Computed minimum optical phonon frequency, maximum zone-centre phonon frequency without LO shift and volume per atom: crystals of space group I4/mcm

Each row of the table below is one of 17 crystals of space group I4/mcm. The columns give the minimum optical phonon frequency, maximum zone-centre phonon frequency without LO shift and volume per atom, which we calculated with MACE-MPA-0 in MACE.

| crystal | min. optical phonon at Γ (cm⁻¹) | max. phonon at Γ, no LO shift (cm⁻¹) | volume per atom (Å³) |
|---|---|---|---|
| Ba4NaBi3O | 31.69 | 280.52 | 36.9 |
| GaInTe2 | -32.16 | 209.17 | 31.4 |
| Th2Au | 49.23 | 114.34 | 28.1 |
| AlGaS2 | -94.25 | 461.22 | 21.1 |
| Mg2Ni | 50.85 | 265.44 | 17.4 |
| LuBiO3 | -307.64 | 844.80 | 15.7 |
| LaLuO3 | -208.00 | 742.64 | 14.6 |
| CaPbO3 | -188.18 | 682.25 | 14.5 |
| CaZrO3 | -169.61 | 791.13 | 13.7 |
| ScBiO3 | -200.49 | 706.05 | 13.4 |
| LaScO3 | -163.60 | 712.26 | 13.4 |
| ZrZnO3 | -283.40 | 886.64 | 13.0 |
| GaBiO3 | -177.51 | 654.25 | 12.0 |
| CaTiO3 | -115.90 | 816.45 | 11.5 |
| MgTiO3 | -265.64 | 882.93 | 10.7 |
| YAlO3 | -179.69 | 771.49 | 10.3 |
| ScAlO3 | -293.93 | 887.66 | 9.6 |

The largest volume per atom in the table belonged to Ba4NaBi3O, with 36.9 Å³, and the smallest to ScAlO3, with 9.6 Å³. When we sorted the crystals by volume per atom, the maximum zone-centre phonon frequency without LO shift mostly went the other way: where the volume per atom was larger, the maximum zone-centre phonon frequency without LO shift was usually lower.

The trend breaks for LuBiO3 and GaBiO3. Although the volume per atom of LuBiO3 is larger (15.7 Å³, compared with 12.0 Å³ for GaBiO3), the maximum zone-centre phonon frequency without LO shift of LuBiO3 is higher (844.80 cm⁻¹, compared with 654.25 cm⁻¹). We found a further exception when we compared ZrZnO3 with YAlO3. The volume per atom of ZrZnO3 was larger, at 13.0 Å³ against 10.3 Å³, while its maximum zone-centre phonon frequency without LO shift was higher, at 886.64 cm⁻¹ against 771.49 cm⁻¹. We split the table into two groups. The 13 crystals that contain oxygen had a mean volume per atom of 14.6 Å³, and the rest had a mean of 24.5 Å³.

When we read the phonon table, we treated every negative frequency as an imaginary one. An imaginary frequency indicated that the structure was not stable in this form.